Computed density and volume per atom of crystals that contain tin

Here we have 9 crystals that contain tin. Their density and volume per atom were computed with PBE, using the unnamed code. The mean atomic mass in the table is not a calculated result: it follows directly from the chemical formula.

| crystal | structure | mean atomic mass (u) | density (g/cm³) | volume per atom (Å³) |
|---|---|---|---|---|
| Pt2SnSe3 | P6mm | 124 | 8.38 | 24.6 |
| Sn2Sb | P4/nmm | 120 | 6.75 | 29.5 |
| TiSn3O8 | Cmmm | 44 | 6.08 | 12.1 |
| SnTe2 | Cmmm | 125 | 5.86 | 35.3 |
| BeSn | CsCl type | 64 | 5.84 | 18.2 |
| Si2Sn3 | P-6m2 | 82 | 5.82 | 23.5 |
| Cs2SnI6 | Fm-3m | 127 | 4.37 | 48.4 |
| SnSe4 | P6/mmm | 87 | 3.61 | 40.0 |
| SnO2 | Ama2 | 50 | 3.58 | 23.3 |

There is a clear tendency in the table for a higher mean atomic mass to come with a larger volume per atom. Look at Pt2SnSe3 and SnSe4 to see that the rule is not strict: Pt2SnSe3 has a higher mean atomic mass (124 u against 87 u), but a smaller volume per atom (24.6 Å³ against 40.0 Å³). At one end of the volume per atom range we find Cs2SnI6 with 48.4 Å³, and at the other end TiSn3O8 with 12.1 Å³.